PBEsol calculations in Quantum ESPRESSO supplied the Debye temperature, band gap and heat capacity at 300 K of the 14 crystals of space group P-43m in the following table.

<table>
<tr><th>crystal</th><th>elastic Debye temperature (K)</th><th>band gap (eV)</th><th>isobaric heat capacity at 300 K (J/(K·mol of atoms))</th></tr>
<tr><td>ZnHg3Te4</td><td>150</td><td>0.00</td><td>24</td></tr>
<tr><td>Mg3ZnTe4</td><td>190</td><td>1.84</td><td>24</td></tr>
<tr><td>Ga4SbAs3</td><td>306</td><td>0.00</td><td>24</td></tr>
<tr><td>Al3InSb4</td><td>254</td><td>0.84</td><td>23</td></tr>
<tr><td>Zn3BeSe4</td><td>305</td><td>1.86</td><td>23</td></tr>
<tr><td>Al3InAs4</td><td>331</td><td>1.28</td><td>23</td></tr>
<tr><td>GaAl3As4</td><td>366</td><td>1.05</td><td>22</td></tr>
<tr><td>Al4Sb3P</td><td>319</td><td>0.80</td><td>22</td></tr>
<tr><td>Li4Al4Si3Ge</td><td>603</td><td>0.00</td><td>21</td></tr>
<tr><td>Al3InP4</td><td>439</td><td>1.64</td><td>21</td></tr>
<tr><td>Al4As3N</td><td>433</td><td>0.00</td><td>21</td></tr>
<tr><td>InB3As4</td><td>444</td><td>0.00</td><td>20</td></tr>
<tr><td>Be4TeS3</td><td>540</td><td>1.60</td><td>19</td></tr>
<tr><td>B4AsN3</td><td>1226</td><td>0.41</td><td>13</td></tr>
</table>

Sorting the table by Debye temperature shows the heat capacity at 300 K decreasing for the most part. The tendency fails for Ga4SbAs3 relative to Al3InSb4: the Debye temperature is higher for Ga4SbAs3 (306 K, as against 254 K), whereas the heat capacity at 300 K is higher (24 J/(K·mol of atoms), as against 23 J/(K·mol of atoms)).